# Films that contain strontium: calculated net spin moment per atom and density of states near the Fermi level

I ran r2SCAN calculations in the unnamed plane-wave code for 6 films that contain strontium and collected their net spin moment per atom and density of states near the Fermi level in the table below.

| crystal | crystal structure | film | net moment per atom (μB) | DOS within 0.2 eV of the Fermi level (states/eV per atom) |
|---|---|---|---|---|
| Sr2CrO4(001) | I4/mmm | 12.5 Å | 0.286 | 0.43 |
| Sr3MnN3(0001) | P6_3/m | 10.4 Å | 0.283 | 0.33 |
| Sr2VO4(001) | I4/mmm | 12.6 Å | 0.142 | 0.32 |
| Sr2Fe2Se2OF2(100) | I4/mmm | 8.0 Å | 0.889 | 0.14 |
| Sr2CoCu2S2O2(100) | I4/mmm | 7.6 Å | 0.317 | 0.14 |
| Sr2FeO3(001) | Immm | 12.4 Å | 0.661 | 0.12 |

The data show an inverse link between density of states near the Fermi level and net spin moment per atom, although some crystals may not follow it. I find that Sr2CrO4(001) and Sr2VO4(001) break the tendency. Sr2CrO4(001) has the higher density of states near the Fermi level (0.43 states/eV per atom to 0.32 states/eV per atom), while its net spin moment per atom, 0.286 μB, is larger than that of Sr2VO4(001), 0.142 μB. No crystal in the table exceeds Sr2Fe2Se2OF2(100) in net spin moment per atom (0.889 μB), and none falls below Sr2VO4(001) (0.142 μB).